## Calculated values of electron affinity and band gap for films with (110) faces

The table lists the electron affinity and band gap of 10 films with (110) faces, calculated with r2SCAN in GPAW.

```
crystal       crystal structure             film  electron affinity (eV)  band gap (eV)
CaC2(110)                I4/mmm           13.5 Å                     3.4           1.78
HfSnO4(110)              I4_1md            7.3 Å                     5.1           2.94
KCl(110)              CsCl type           15.9 Å                     0.7           5.13
LiCl(110)             rock salt            7.2 Å                     1.2           5.87
CdSnAs2(110)              I-42d            6.5 Å                     4.7           0.55
Mg2Ge(110)         antifluorite            9.0 Å                     3.3           0.62
TiCoSb(110)        half-Heusler            6.2 Å                     4.2           0.16
SiGe2Sn(110)              I-42d  4.2 Å, H-capped                     2.9           2.20
Rb2SiF6(110)              Fm-3m            5.9 Å                     0.8           7.62
InN(110)            zinc blende           14.1 Å                     4.9           0.43
```

The electron affinity was largest for HfSnO4(110) (5.1 eV) and smallest for KCl(110) (0.7 eV). When the crystals were compared pairwise, the one with the larger band gap usually had the smaller electron affinity. Compared with Mg2Ge(110), HfSnO4(110) had a larger band gap (2.94 eV against 0.62 eV) but a larger electron affinity (5.1 eV against 3.3 eV), contrary to the trend. The 3 crystals that contain tin had a mean electron affinity of 4.2 eV, compared with 2.6 eV for the remainder.